## Linear thermal expansion coefficient at 300 K, transverse speed of sound, Poisson's ratio and volume per atom in crystals that contain scandium, computed values

This table holds the linear thermal expansion coefficient at 300 K, transverse speed of sound, Poisson's ratio and volume per atom of 9 crystals that contain scandium. The numbers come from PBEsol calculations run in Quantum ESPRESSO.

```
crystal    structure  linear thermal expansion at 300 K (×10⁻⁶/K)  transverse speed of sound (km/s)  Poisson's ratio  volume per atom (Å³)
MgScAu2      Heusler                                           15                              1.90            0.340                17.967
ScInPd2      Heusler                                           13                              2.17            0.360                16.971
Sc3Ag2Ir       P-3m1                                           12                              2.14            0.355                18.108
Sc3GaN4       I4/mmm                                           11                              5.41            0.218                10.795
Sc4AsP3        Pm-3m                                           10                              4.06            0.238                18.504
ScRh3     Cu3Au type                                            9                              3.05            0.308                14.512
Sc6In2CN       Fm-3m                                            8                              4.25            0.182                17.706
Sc2ZrB6         R-3m                                            5                              6.95            0.120                 9.913
ScAl2N3         P3m1                                            3                              4.27            0.346                11.691
```

- ScInPd2 has the highest Poisson's ratio in the table, with 0.360. Sc2ZrB6 has the lowest Poisson's ratio, with 0.120.
- Crystals with a higher Poisson's ratio tend to have a lower transverse speed of sound.
- Take ScInPd2 and MgScAu2. The Poisson's ratio of ScInPd2 is higher (0.360 vs. 0.340), but its transverse speed of sound is higher (2.17 km/s vs. 1.90 km/s). This goes against the trend.
- Compare ScAl2N3 with Sc4AsP3 as well. The Poisson's ratio is 0.346 for ScAl2N3 and 0.238 for Sc4AsP3. So ScAl2N3 has the higher Poisson's ratio. But the transverse speed of sound of ScAl2N3 (4.27 km/s) is higher than that of Sc4AsP3 (4.06 km/s). This is a further exception.
- Similar Poisson's ratio does not mean similar transverse speed of sound. MgScAu2 has 0.340 and ScAl2N3 has 0.346. But the transverse speed of sound is 1.90 km/s for MgScAu2 and 4.27 km/s for ScAl2N3.